Using SIESTA 5.4.2 and LDA, the surface energy and work function were calculated for 9 films with (110) faces, as listed in the table below.

```
crystal       crystal structure    film  surface energy (J/m²)  work function (eV)
Nb2WMo2(110)               C2/m   8.5 Å                   3.39               4.094
TiRu(110)             CsCl type   6.4 Å                   3.11               4.542
AlCo(110)             CsCl type  11.9 Å                   2.68               4.914
Pd(110)                     fcc   8.2 Å                   2.33               5.084
MnGa(110)                P4/mmm   5.6 Å                   2.04               4.529
AuPd(110)                P4/mmm  10.0 Å                   1.99               5.721
FeSi2(110)             fluorite   7.6 Å                   1.96               4.858
In(110)                     bcc  13.1 Å                   0.53               3.913
Sn(110)                     fcc   6.8 Å                   0.41               4.154
```

The surface energy ranges from 0.41 J/m² for Sn(110) up to 3.39 J/m² for Nb2WMo2(110). The work function does not follow the surface energy in any clear way here.